Point defects in crystals that contain tin: maximum shift of a host atom and gap between filled and empty levels

The table lists maximum shift of a host atom and gap between filled and empty levels for 8 point defects in crystals that contain tin, calculated with PBEsol in the unnamed plane-wave code.

```
crystal	crystal structure	defect	max. shift of a host atom (Å)	gap between filled and empty levels (eV)
Si2GeSnO8	C2	Ge-on-Si antisite, cell of 24 atoms	0.148	3.208
Cd3Cu2Sn3O8	C2	O vacancy (next to 1 Cu and 1 Sn), cell of 31 atoms	0.553	0.360
SnS2	–	Sn vacancy, sheet, cell of 35 atoms	0.784	0.896
In2SnTe	I-42d	In vacancy, cell of 31 atoms	0.821	0.000
Ti2SnO6	C2	H interstitial, cell of 37 atoms	1.001	0.468
Na4SnO4	P-1	Cu interstitial, cell of 37 atoms	1.260	0.000
SiSn	zinc blende	Sn interstitial, cell of 33 atoms	1.742	0.043
RbSn2AsBr2	P-6m2	Sn interstitial, cell of 25 atoms	1.942	0.000
```

A larger maximum shift of a host atom generally goes with a smaller gap between filled and empty levels here, though not in every case. Not every pair fits. Although the maximum shift of a host atom of the Sn interstitial in SiSn is larger than that of the In vacancy in In2SnTe (1.742 Å, 0.821 Å), its gap between filled and empty levels, 0.043 eV, is larger than the 0.000 eV of the In vacancy in In2SnTe.